### Computed formation energy, density and Fermi velocity of crystals that contain cobalt

Calculations with LDA, run in VASP, gave the formation energy, density and Fermi velocity of 7 crystals that contain cobalt, which are listed in the table.

| crystal | structure | formation energy (eV/atom) | density (g/cm³) | mean Fermi velocity (×10⁵ m/s) |
|---|---|---|---|---|
| CoSiC | half-Heusler | 0.719 | 5.50 | 5.278 |
| Mn2FeCo | Pmmm | 0.141 | 9.00 | 2.184 |
| CoNiB2 | P4/mmm | -0.113 | 7.77 | 3.416 |
| TaAlCoRu | Pmmm | -0.477 | 11.43 | 2.895 |
| CoCu | WC type | 0.160 | 9.72 | 2.758 |
| CoNi2Cu | Cmmm | 0.059 | 9.72 | 2.229 |
| AlCo2W | P4/mmm | -0.382 | 11.70 | 4.005 |

The values did not reveal any clear link between the density and the Fermi velocity.